## Calculated minimum direct gaps of crystals that contain barium

Values of minimum direct gaps for 8 crystals that contain barium are given below. They were calculated with GPAW at the HSE06@PBE level. Before these calculations, all structures had been relaxed with PBE. Mean atomic mass comes from the chemical formula, not from the calculations.

| crystal | structure | mean atomic mass (u) | minimum direct gap (eV) |
|---|---|---|---|
| Ba3BiP | P-6m2 | 130 | 0.985 |
| BaMg2P2 | P-3m1 | 50 | 2.545 |
| Ba3Se2S | P-6m2 | 100 | 3.149 |
| BaCaSO | R3m | 56 | 3.813 |
| BaCaH4 | Pmn2_1 | 30 | 4.210 |
| Ba2Br2O | Cmmm | 90 | 4.759 |
| BaCaYAsO6 | F-43m | 44 | 5.168 |
| BaNa2MgP2O8 | P-3 | 28 | 7.072 |

The minimum direct gap ranges from 0.985 eV for Ba3BiP to 7.072 eV for BaNa2MgP2O8. A larger minimum direct gap tends to go with a lower mean atomic mass. This is a tendency, not a strict rule. The tendency does not hold for Ba2Br2O and BaMg2P2. Here Ba2Br2O has the larger minimum direct gap, 4.759 eV against 2.545 eV, but a higher mean atomic mass, 90 u against 50 u.